## On the static permittivity and effective hole mass of crystals of space group Cm

The following table gives calculated values of the static permittivity and effective hole mass for 10 crystals of space group Cm. All calculations were carried out with PBEsol in the unnamed code.

| crystal | static relative permittivity | hole mass (mₑ) |
|---|---|---|
| ZrHfGe2O8 | 12.72 | 2.58 |
| K2Li3TlI3Br3 | 14.08 | 0.90 |
| Lu3YO6 | 20.59 | 0.88 |
| CaMg3Se4 | 7.42 | 0.66 |
| Sc2GaIn2N5 | 57.81 | 0.47 |
| Mg4BeCdTe6 | 8.76 | 0.43 |
| B4AsP3 | 9.55 | 0.35 |
| Al4AsP3 | 10.78 | 0.32 |
| Al3Ga2InAsP5 | 11.91 | 0.29 |
| Ga4AsP3 | 13.30 | 0.18 |

Across these crystals, the effective hole mass did not follow the static permittivity in any recognisable way. The series B4AsP3 9.55, Al4AsP3 10.78, Ga4AsP3 13.30 showed a steady rise of the static permittivity as one element was replaced by the next one down its group. Crystals that contain gallium, of which there were 3, had a mean static permittivity of 27.67, compared with 11.99 for all others.